Band gap, density, density of states near the Fermi level and mean nearest-neighbour distance of crystals of three elements

For 6 crystals of three elements, we calculated the band gap, density, density of states near the Fermi level and mean nearest-neighbour distance. The calculations used r2SCAN+D3(BJ) and were carried out in the unnamed plane-wave code.

```json
[
  {"crystal": "BaTiSe3", "structure": "P4mm", "band gap (eV)": 0.0, "density (g/cm³)": 5.5, "DOS within 0.2 eV of the Fermi level (states/eV per atom)": 0.144, "mean nearest-neighbour distance (Å)": 2.65},
  {"crystal": "TaMoN2", "structure": "P-6m2", "band gap (eV)": 0.0, "density (g/cm³)": 12.2, "DOS within 0.2 eV of the Fermi level (states/eV per atom)": 0.453, "mean nearest-neighbour distance (Å)": 2.20},
  {"crystal": "NbMoN2", "structure": "P-6m2", "band gap (eV)": 0.0, "density (g/cm³)": 8.7, "DOS within 0.2 eV of the Fermi level (states/eV per atom)": 0.446, "mean nearest-neighbour distance (Å)": 2.19},
  {"crystal": "WMoN2", "structure": "P-6m2", "band gap (eV)": 0.0, "density (g/cm³)": 12.7, "DOS within 0.2 eV of the Fermi level (states/eV per atom)": 0.508, "mean nearest-neighbour distance (Å)": 2.16},
  {"crystal": "VMoN2", "structure": "P-6m2", "band gap (eV)": 0.0, "density (g/cm³)": 7.9, "DOS within 0.2 eV of the Fermi level (states/eV per atom)": 0.460, "mean nearest-neighbour distance (Å)": 2.09},
  {"crystal": "Li2NbF6", "structure": "P-31m", "band gap (eV)": 0.0, "density (g/cm³)": 3.9, "DOS within 0.2 eV of the Fermi level (states/eV per atom)": 1.465, "mean nearest-neighbour distance (Å)": 1.99}
]
```

In most cases, the crystals with the higher density of states near the Fermi level show the smaller mean nearest-neighbour distance. TaMoN2 and NbMoN2 break the pattern. The density of states near the Fermi level of TaMoN2, 0.453 states/eV per atom, is higher than the 0.446 states/eV per atom of NbMoN2. Even so, its mean nearest-neighbour distance is larger: 2.20 Å against 2.19 Å. The mean nearest-neighbour distance is largest for BaTiSe3 (2.65 Å) and smallest for Li2NbF6 (1.99 Å). In VMoN2 2.09 Å, NbMoN2 2.19 Å, TaMoN2 2.20 Å, a single element moves down its group. The mean nearest-neighbour distance climbs steadily along the way.